### Bulk modulus, volume per atom and density of crystals of space group P4/mbm

The table below lists bulk modulus, volume per atom and density for 6 crystals of space group P4/mbm, calculated with SevenNet-l3i5 in SevenNet 0.13.0.

| crystal | bulk modulus (GPa) | volume per atom (Å³) | density (g/cm³) |
|---|---|---|---|
| LiTaO3 | 147.6 | 11.7 | 6.721 |
| GeSeS | 64.4 | 21.9 | 4.632 |
| Cr3B2 | 300.1 | 9.0 | 6.521 |
| Ca3In2 | 30.3 | 32.1 | 3.622 |
| Th3Pb2 | 73.0 | 32.1 | 11.479 |
| Ca3Ag2 | 32.8 | 29.5 | 3.787 |

In most pairs of crystals, the one with the higher bulk modulus also has the higher density. Compare Cr3B2 and Th3Pb2: Cr3B2 has the higher bulk modulus (300.1 GPa, 73.0 GPa), yet its density of 6.521 g/cm³ is lower than that of Th3Pb2, 11.479 g/cm³. Of all entries, Cr3B2 shows the highest bulk modulus and Ca3In2 the lowest: 300.1 GPa against 30.3 GPa.